Table of maximum zone-centre phonon frequency without LO shift, bulk modulus and density for crystals of space group P4/mmm that contain nitrogen

The following table collects the calculated maximum zone-centre phonon frequency without LO shift, bulk modulus and density of 9 crystals of space group P4/mmm that contain nitrogen. The calculations were carried out in VASP 6.6.1 at the PBE level.

| crystal | max. phonon at Γ, no LO shift (cm⁻¹) | bulk modulus (GPa) | density (g/cm³) |
|---|---|---|---|
| Na2CaIN | 304 | 32.2 | 3.22 |
| La2PN | 258 | 86.5 | 5.69 |
| ZrCrN2 | 541 | 226.3 | 6.52 |
| TiCrN2 | 531 | 261.2 | 5.73 |
| Ni2CN | 228 | 250.2 | 7.03 |
| ScBN2 | 693 | 200.1 | 3.70 |
| Nb2CN | 533 | 305.5 | 7.98 |
| HfTiN2 | 548 | 268.9 | 9.82 |
| HfVN2 | 538 | 242.4 | 10.14 |

With respect to the bulk modulus, the extremes are Nb2CN at 305.5 GPa and Na2CaIN at 32.2 GPa. The bulk modulus and the density tend to rise together across the table. A counterexample is provided by TiCrN2 and HfVN2. The bulk modulus is 261.2 GPa for TiCrN2 and 242.4 GPa for HfVN2, so that of TiCrN2 is higher. The density is 5.73 g/cm³ for TiCrN2 and 10.14 g/cm³ for HfVN2, so that of TiCrN2 is lower.